## Calculated mean nearest-neighbour distance, density of states near the Fermi level and surface energy of films that contain copper

Using the unnamed code with PBEsol, we calculated the mean nearest-neighbour distance, density of states near the Fermi level and surface energy of 10 films that contain copper. Here are the numbers.

```
crystal           crystal structure    film  mean nearest-neighbour distance (Å)  DOS within 0.2 eV of the Fermi level (states/eV per atom)  surface energy (J/m²)
CuSe(110)               zinc blende   7.6 Å                               2.2839                                                        0.8                  0.513
CoCu(11-20)                 WC type   3.7 Å                               2.3128                                                        1.0                  2.347
Co6Cu(11-20)                   R-3m   4.9 Å                               2.3594                                                        1.0                  2.750
Al4Ni5Cu(110)                P4/mmm   6.1 Å                               2.4044                                                        0.6                  1.816
AlNiCu(110)                    I4mm  10.3 Å                               2.4214                                                        0.5                  1.669
CoCuAg(11-20)                  P3m1   4.0 Å                               2.4337                                                        0.9                  1.606
Ni2Cu7(10-10)                 P-31m  11.2 Å                               2.4395                                                        0.7                  2.227
Al2CoCu(110)                 P4/mmm  10.1 Å                               2.4402                                                        0.5                  1.776
Al3Cu4(11-20)                  R-3m   6.7 Å                               2.4842                                                        0.3                  1.358
CuAuPdSn2(11-20)               P3m1   6.7 Å                               2.6322                                                        0.4                  0.845
```

The mean nearest-neighbour distance is largest for CuAuPdSn2(11-20) (2.6322 Å) and smallest for CuSe(110) (2.2839 Å). There is a tendency for a higher density of states near the Fermi level to come with a smaller mean nearest-neighbour distance, with some exceptions.

The trend does not hold for Co6Cu(11-20) and CuSe(110). The density of states near the Fermi level is 1.0 states/eV per atom for Co6Cu(11-20) and 0.8 states/eV per atom for CuSe(110), while the mean nearest-neighbour distance is 2.3594 Å for Co6Cu(11-20), which is larger than the 2.2839 Å of CuSe(110). The same happens with CoCuAg(11-20) and Al4Ni5Cu(110). The density of states near the Fermi level of CoCuAg(11-20), at 0.9 states/eV per atom, is higher than the 0.6 states/eV per atom of Al4Ni5Cu(110), but the mean nearest-neighbour distance of CoCuAg(11-20) is larger, at 2.4337 Å against 2.4044 Å.